Computed bulk moduli for a set of crystals that contain oxygen

For 7 crystals that contain oxygen, the bulk moduli were calculated with PBEsol, using the unnamed plane-wave code. The results are gathered in the table below. The mean atomic mass in the table is not a result of the calculations. It follows directly from the formula.

| crystal | structure | bulk modulus (GPa) | mean atomic mass (u) |
|---|---|---|---|
| HgO | P3_221 | 32 | 108 |
| GeFe2O4 | spinel | 193 | 35 |
| EuTiO3 | cubic perovskite | 193 | 50 |
| CoO | R3m | 146 | 37 |
| LaNbO4 | I4_1/a | 115 | 49 |
| CdO | P6_3mc | 96 | 64 |
| K2O | antifluorite | 31 | 31 |

Knowing the mean atomic mass of a crystal here tells us little about its bulk modulus.